The longitudinal speed of sound, transverse speed of sound, density and formation energy of 11 crystals that contain zirconium are given in the table below. None of these values is measured: each was calculated with SevenNet-l3i5 in SevenNet 0.13.0.

| crystal | structure | longitudinal speed of sound (km/s) | transverse speed of sound (km/s) | density (g/cm³) | formation energy (eV/atom) |
|---|---|---|---|---|---|
| Zr2Hf3C4N | R3m | 6.478 | 3.8 | 10.23 | -1.14 |
| ZrHfPb2O6 | P4/mmm | 5.447 | 3.0 | 8.85 | -2.46 |
| Zr2NbCN2 | Imm2 | 7.460 | 4.1 | 7.20 | -1.27 |
| CeZr3O8 | Pm-3m | 7.255 | 3.8 | 6.30 | -3.30 |
| Ba3ZrNb2O9 | P4/mmm | 6.390 | 3.5 | 6.27 | -2.91 |
| BaZrAl2O6 | P4/mmm | 7.491 | 4.3 | 5.84 | -2.84 |
| ScZrVMn | Pmmm | 4.919 | 2.0 | 5.74 | 0.09 |
| Ba2SrZr3O9 | P4/mmm | 6.835 | 3.9 | 5.68 | -3.22 |
| Sr3ZrNb2O9 | P-3m1 | 6.821 | 3.5 | 5.40 | -2.89 |
| NaLaZr2O6 | P4/mmm | 6.988 | 3.7 | 5.09 | -3.09 |
| Rb2Zr2O5 | P4/mmm | 5.418 | 2.8 | 4.61 | -2.63 |

BaZrAl2O6 comes out with the highest longitudinal speed of sound in the table, 7.491 km/s, whilst ScZrVMn has the lowest longitudinal speed of sound, 4.919 km/s. The data suggest that the transverse speed of sound tends to increase with the longitudinal speed of sound, even if not every crystal follows this. CeZr3O8 goes against this. Its longitudinal speed of sound is higher than that of Ba2SrZr3O9 (7.255 km/s against 6.835 km/s), yet its transverse speed of sound is lower (3.8 km/s against 3.9 km/s).